We calculated the density and mean nearest-neighbour distance of 12 crystals that contain phosphorus. The method was r2SCAN, and the program was the unnamed code. The results are in the table. Unlike the other columns, the mean atomic mass was not computed. It was derived from the formula.

```
crystal           density (g/cm³)  mean nearest-neighbour distance (Å)  mean atomic mass (u)
GaP (rock salt)              4.99                               2.5592                  50.3
MgP2O6 (C2/m)                2.99                               1.5772                  20.2
Cd3P2 (Ia-3)                 5.59                               2.5591                  79.8
GaInP2 (P3m1)                4.45                               2.4270                  61.6
Al3InP4 (I-42m)              3.06                               2.3919                  40.0
HfTiSbP (P6_3mc)             8.16                               2.5820                  94.8
YP2 (Pnma)                   4.38                               2.6333                  50.3
Hg3P2 (Ia-3)                 8.93                               2.5273                 132.7
Al2In4PN5 (P3m1)             5.54                               2.0634                  51.2
AlIn3P2N2 (Imm2)             5.01                               2.1756                  57.7
TiInP2 (P4/mmm)              5.05                               2.5957                  56.2
LiAu2P2 (I4/mmm)             8.48                               2.5205                  92.6
```

We saw a tendency in the table. Where the density was higher, the mean atomic mass was mostly higher too. The tendency failed for Al2In4PN5 and GaInP2. Al2In4PN5 had a higher density (5.54 g/cm³ against 4.45 g/cm³). But its mean atomic mass of 51.2 u was lower than the 61.6 u of GaInP2.

More room per atom made GaInP2 the less dense crystal. Its volume per atom was 23.0 Å³, against 15.4 Å³ for Al2In4PN5. The heavier atoms of GaInP2 did not outweigh this. Density is mean atomic mass over volume per atom. Of all the crystals, Hg3P2 reached the highest density: 8.93 g/cm³. MgP2O6 had the lowest density: 2.99 g/cm³.

Whether each crystal can be made was not settled by these calculations. Some are paper crystals only.